## Crystals of space group I4/mcm: mean nearest-neighbour distance and density

Set: 11 crystals of space group I4/mcm. Quantities: mean nearest-neighbour distance and density. Source: SevenNet-l3i5 calculations in SevenNet. The mean atomic mass was not computed in these runs. It is set by the composition.

| crystal | mean nearest-neighbour distance (Å) | mean atomic mass (u) | density (g/cm³) |
|---|---|---|---|
| KO3 | 1.756 | 21.77 | 2.06 |
| NaO3 | 1.674 | 17.75 | 2.31 |
| RbO3 | 1.790 | 33.37 | 2.77 |
| InTe | 3.045 | 121.21 | 5.93 |
| SrRuO3 | 2.123 | 47.34 | 6.26 |
| GaInO3 | 2.008 | 46.51 | 6.91 |
| Cr2C | 2.123 | 38.67 | 7.13 |
| CaIrO3 | 2.083 | 56.06 | 7.81 |
| FeSn2 | 2.752 | 97.75 | 8.48 |
| Zr2Ir | 2.827 | 124.89 | 10.14 |
| CuBi2 | 2.984 | 160.50 | 10.88 |

The mean nearest-neighbour distance is largest for InTe and smallest for NaO3. The two values are 3.045 Å and 1.674 Å. In most cases, where the mean nearest-neighbour distance is larger, the mean atomic mass is higher. The trend fails for Cr2C against CaIrO3. Mean nearest-neighbour distance: 2.123 Å and 2.083 Å. Mean atomic mass: 38.67 u and 56.06 u. The mean atomic mass of Cr2C is lower despite the larger mean nearest-neighbour distance. One element changes down a group: NaO3 1.674 Å, KO3 1.756 Å, RbO3 1.790 Å. The mean nearest-neighbour distance rises at each step.